## Crystals that contain sulfur and their effective electron mass, effective hole mass and minimum direct gap

Below are the effective electron mass, effective hole mass and minimum direct gap of 10 crystals that contain sulfur. All values come from LDA calculations run in PySCF. Relaxation of the structures had been done with r2SCAN+D3(BJ) before this step.

```
crystal   structure  electron mass (mₑ)  hole mass (mₑ)  minimum direct gap (eV)
As3PS6           Pm               0.271            0.53                      0.5
Pt4SeS7        P3m1               0.256            0.85                      0.7
Sn3Se4S2      P-3m1               0.345            0.49                      0.8
Sb4Se3S3     Pmc2_1               0.340            0.74                      0.9
W4Se5S3        P3m1               0.365            0.68                      0.9
WMoTeS3          Cm               0.520            0.98                      1.2
WMoSe2S2         Cm               0.539            0.82                      1.3
WMoSeS3        P3m1               0.561            0.73                      1.6
WSeS          P-3m1               0.511            0.72                      1.7
WSeS         P6_3mc               0.482            0.68                      1.7
```

With some exceptions, the crystals whose effective electron mass is larger also show a larger minimum direct gap. For WMoSe2S2 and WSeS (P6_3mc), things go the other way: WMoSe2S2 leads in effective electron mass with 0.539 mₑ against 0.482 mₑ, but its minimum direct gap is smaller, at 1.3 eV compared with 1.7 eV. The effective electron mass of WMoTeS3 (0.520 mₑ) is close to that of WSeS (P-3m1) (0.511 mₑ), but the minimum direct gap is not: 1.2 eV compared with 1.7 eV. On average, the effective electron mass comes to 0.496 mₑ for the 6 crystals that contain tungsten, against 0.303 mₑ for the rest.